Table of densities of states near the Fermi level for crystals of space group C2/m that contain nitrogen

This table gives densities of states near the Fermi level for 9 crystals of space group C2/m that contain nitrogen. The values are not measured. They were calculated with LAK, using VASP. All structures had first been relaxed with r2SCAN. The properties were then calculated with another method. The mean atomic mass in the table is not a result of the calculations. It follows directly from the chemical formula.

```
crystal    mean atomic mass (u)  DOS within 0.2 eV of the Fermi level (states/eV per atom)
Hf3Ta2N5                   96.7                                                       0.27
Hf3Nb2N5                   79.1                                                       0.28
Zr2Hf3N5                   78.8                                                       0.31
TaNb3N4                    64.5                                                       0.35
Zr3HfN4                    63.5                                                       0.31
Hf2Ti2VN5                  57.4                                                       0.33
Nb5C2N3                    53.1                                                       0.41
Ti4NbN5                    35.4                                                       0.41
Ti5CN4                     30.7                                                       0.35
```

- Averaged over the 5 crystals that contain hafnium, the density of states near the Fermi level is 0.30 states/eV per atom. Averaged over the rest, it is 0.38 states/eV per atom.
- In general, the density of states near the Fermi level is lower where the mean atomic mass is higher, although there are exceptions.
- Nb5C2N3 and Ti5CN4 do not follow this tendency. Nb5C2N3 has the higher mean atomic mass (53.1 u against 30.7 u), but its density of states near the Fermi level is higher (0.41 states/eV per atom against 0.35 states/eV per atom).